## Films with (110) faces: mean nearest-neighbour distance and surface energy

The following 7 films with (110) faces are listed with their mean nearest-neighbour distance and surface energy, as calculated with MEAM in the program LAMMPS.

```
crystal,crystal structure,film,mean nearest-neighbour distance (Å),surface energy (J/m²)
Rh(110),fcc,5.3 Å,2.68,2.92
Fe4Co(110),I4/m,4.5 Å,2.45,2.49
Fe3Pd(110),Fm-3m,6.2 Å,2.48,1.78
CoCu3(110),P4/mmm,7.0 Å,2.48,1.52
CuPd(110),CsCl type,14.7 Å,2.52,1.48
Cu(110),fcc,3.9 Å,2.44,1.41
Al6Co(110),Immm,11.3 Å,2.65,0.81
```

The surface energy ranges from 0.81 J/m² for Al6Co(110) to 2.92 J/m² for Rh(110). In this table, the surface energy and the mean nearest-neighbour distance show no clear relation to each other.